Change in volume per atom and distance to the site's neighbours, computed for point defects in crystals that contain calcium

So what's in the table: 9 point defects in crystals that contain calcium, with change in volume per atom and distance to the site's neighbours for each, worked out using MACE-MPA-0 in MACE 0.3.16.

| crystal | crystal structure | defect | change in volume (%) | mean distance to neighbours (Å) |
|---|---|---|---|---|
| CaSi | Cmcm | 25% Sb | 5.939 | 2.788 |
| CaLa2SnO6 | R-3 | Bi-doped, cell of 40 atoms | 4.148 | 2.291 |
| Ca2Ta2O7 | Fd-3m | P-doped, cell of 44 atoms | 2.555 | 2.330 |
| Ca2Ga2O5 | Ima2 | 12.5% Cd | 2.476 | 2.177 |
| CaSb2O6 | P-31m | 4.17% N | 0.600 | 2.027 |
| Ca3InO | Pm-3m | 16.7% Na | 0.085 | 2.776 |
| CaMgAsI | Pmm2 | Ge-doped, cell of 32 atoms | −0.019 | 2.668 |
| CaSnO3 | R-3 | 12.5% Ga | −0.990 | 2.071 |
| Ca3TeC | Pm-3m | 12.5% As | −1.365 | 3.472 |

As far as this table goes, change in volume per atom and distance to the site's neighbours look unrelated.